Computed minimum direct gaps of crystals of three elements

For 6 crystals of three elements, we calculated the minimum direct gaps with vdW-DF2 in SIESTA 5.4.2, and the results are collected below. Structures were not relaxed in these runs but taken from a prior relaxation with rVV10. No calculation is needed for the mean atomic mass, which is fixed by the chemical formula.

| crystal | mean atomic mass (u) | minimum direct gap (eV) |
|---|---|---|
| CrMo3O12 (Pm) | 33 | 1.347 |
| SnPbO2 (I-4m2) | 89 | 0.691 |
| Mo2Te3Se (P3m1) | 109 | 0.644 |
| WMo3Te8 (Imm2) | 124 | 0.876 |
| SnSb2Te4 (R-3m) | 125 | 0.199 |
| GeBi2Te4 (R3m) | 143 | 0.384 |

Broadly speaking, crystals whose minimum direct gap is larger mostly have a lower mean atomic mass. One exception is WMo3Te8 against SnPbO2: WMo3Te8 has the larger minimum direct gap (0.876 eV against 0.691 eV), yet its mean atomic mass is higher, at 124 u compared with 89 u. CrMo3O12 has the largest minimum direct gap in the table, at 1.347 eV, while SnSb2Te4 has the smallest minimum direct gap, at 0.199 eV.